Band gaps for a set of crystals of space group I4/mmm that contain oxygen

The band gaps given here for 11 crystals of space group I4/mmm that contain oxygen were calculated, with PBE+D3(BJ) as the method and Quantum ESPRESSO as the code. Before these calculations, the structures had been relaxed with PBEsol. The mean atomic mass is not a result of the calculations. It follows directly from the formula.

```json
[
  {"crystal": "NaCuO", "band gap (eV)": 1.3, "mean atomic mass (u)": 34},
  {"crystal": "Sr4Sb2O", "band gap (eV)": 0.9, "mean atomic mass (u)": 87},
  {"crystal": "Bi2TeO2", "band gap (eV)": 0.0, "mean atomic mass (u)": 116},
  {"crystal": "KCuO", "band gap (eV)": 1.3, "mean atomic mass (u)": 40},
  {"crystal": "Mg3Zn2O5", "band gap (eV)": 2.2, "mean atomic mass (u)": 28},
  {"crystal": "Ca4Bi2O", "band gap (eV)": 0.8, "mean atomic mass (u)": 85},
  {"crystal": "K2HgO2", "band gap (eV)": 2.2, "mean atomic mass (u)": 62},
  {"crystal": "Rb2HgO2", "band gap (eV)": 2.2, "mean atomic mass (u)": 81},
  {"crystal": "RbCuO", "band gap (eV)": 1.2, "mean atomic mass (u)": 55},
  {"crystal": "Bi2SeO2", "band gap (eV)": 0.5, "mean atomic mass (u)": 106},
  {"crystal": "Bi2SO2", "band gap (eV)": 0.8, "mean atomic mass (u)": 96}
]
```

In most cases, the crystal with the larger band gap has the lower mean atomic mass. Against the tendency, the mean atomic mass of K2HgO2 is higher than that of NaCuO (62 u against 34 u), even though K2HgO2 has the larger band gap (2.2 eV against 1.3 eV). For the 4 entries that contain bismuth, the band gap averages 0.5 eV. The remaining entries average 1.6 eV.